The table lists the minimum direct gaps of 6 crystals of space group P4_12_12 that contain oxygen, as calculated with HSE06@PBE in GPAW 26.7.0. The calculations were performed on structures previously relaxed at the PBEsol level. No calculation is required for the mean atomic mass, which is determined by the formula.

<table>
<tr><th>crystal</th><th>minimum direct gap (eV)</th><th>mean atomic mass (u)</th></tr>
<tr><td>CO2</td><td>9.234</td><td>15</td></tr>
<tr><td>LiAlO2</td><td>6.441</td><td>16</td></tr>
<tr><td>SiO2</td><td>7.373</td><td>20</td></tr>
<tr><td>LiGaO2</td><td>5.051</td><td>27</td></tr>
<tr><td>LiInO2</td><td>3.196</td><td>38</td></tr>
<tr><td>TeO2</td><td>4.170</td><td>53</td></tr>
</table>

The minimum direct gap ranges from 3.196 eV for LiInO2 to 9.234 eV for CO2. The mean atomic mass is mostly lower where the minimum direct gap is larger. This tendency is not followed by SiO2 and LiAlO2. Although SiO2 has the larger minimum direct gap (7.373 eV against 6.441 eV), its mean atomic mass is higher (20 u against 16 u). For the 3 crystals that contain lithium, the minimum direct gap averages 4.896 eV, whereas the remaining crystals average 6.926 eV.